Electron affinity, band gap and ionisation energy for a set of films that contain titanium

The data set covers 10 films that contain titanium. For each of them the table gives the electron affinity, band gap and ionisation energy, calculated with LDA in CP2K 2026.2. Before these calculations, the crystal structures were relaxed with PBEsol.

```
crystal	crystal structure	film	electron affinity (eV)	band gap (eV)	ionisation energy (eV)
TiGeO4(010)	Cmmm	6.4 Å	6.555	1.6	8.2
Rb2TiCl6(111)	Fm-3m	11.4 Å	4.744	2.1	6.8
TiGe2O6(001)	C2	17.3 Å	4.684	3.8	8.5
TiSiN2O(010)	Cc	8.7 Å	3.714	1.7	5.4
ZrTiPb2O6(010)	Amm2	16.0 Å	3.515	2.3	5.8
KTi2AlO6(110)	Amm2	4.3 Å	3.420	3.1	6.6
TiAlN2(11-20)	P3m1	6.3 Å	3.348	0.4	3.7
Ti2N2O(010)	Cmc2_1	6.0 Å	2.892	2.1	5.0
TiO2(010)	P2_1/c	9.7 Å	2.468	2.0	4.5
La2MgTiO6(010)	P2_1/c	5.6 Å	2.292	3.2	5.5
```

Most crystals with a higher ionisation energy also come out with a larger electron affinity. Compare La2MgTiO6(010) with TiAlN2(11-20). With 5.5 eV against 3.7 eV, La2MgTiO6(010) has a higher ionisation energy, yet its electron affinity of 2.292 eV is smaller than the 3.348 eV of TiAlN2(11-20). The ionisation energy ranges from 3.7 eV for TiAlN2(11-20) up to 8.5 eV for TiGe2O6(001). The mean ionisation energy comes to 4.7 eV over the 3 crystals that contain nitrogen, and to 6.6 eV over all others.